**Calculated volume per atom, formation energy and density for crystals that contain chromium**

Here you find calculated volume per atom, formation energy and density for 10 crystals that contain chromium. The method is PBEsol, and the program is VASP. Note the difference: the mean atomic mass is not computed. It is fixed by the formula.

\begin{tabular}{lrrrr}
\hline
crystal & volume per atom (Å³) & formation energy (eV/atom) & density (g/cm³) & mean atomic mass (u) \\
\hline
VZnCrO4 (Imma) & 10.19 & -2.029 & 5.409 & 33.2 \\
CrW2O9 (Cmmm) & 14.28 & -1.877 & 5.461 & 47.0 \\
Hf5CrN6 (P4/mmm) & 11.00 & -1.737 & 12.933 & 85.7 \\
Cr3C (Pnma) & 9.42 & -0.155 & 7.402 & 42.0 \\
Nb2CrWN4 (Amm2) & 9.91 & -0.950 & 10.002 & 59.7 \\
Cr2CN (P4/mmm) & 8.37 & -0.182 & 6.446 & 32.5 \\
V3Cr (Fm-3m) & 12.40 & -0.037 & 6.855 & 51.2 \\
Cr2MoO9 (P-3m1) & 12.12 & -1.538 & 3.926 & 28.7 \\
CrOsO6 (P4/mbm) & 11.87 & -1.221 & 5.915 & 42.3 \\
CrNiO4 (Pnma) & 11.21 & -1.408 & 4.313 & 29.1 \\
\hline
\end{tabular}

Of all crystals in the table, Hf5CrN6 has the highest density (12.933 g/cm³). Cr2MoO9 has the lowest density (3.926 g/cm³). As a rule, a higher density comes with a higher mean atomic mass. There may be exceptions. Compare Cr3C (density 7.402 g/cm³, mean atomic mass 42.0 u) with CrW2O9 (density 5.461 g/cm³, mean atomic mass 47.0 u). Cr3C has the higher density, yet the lower mean atomic mass. Density is the mean atomic mass over the volume per atom. For CrW2O9 the volume per atom is 14.28 Å³. For Cr3C it is 9.42 Å³. The extra room makes CrW2O9 less dense, although its atoms are heavier. Of the crystals listed, 3 contain nitrogen. Their density averages 9.794 g/cm³, against 5.612 g/cm³ for the others.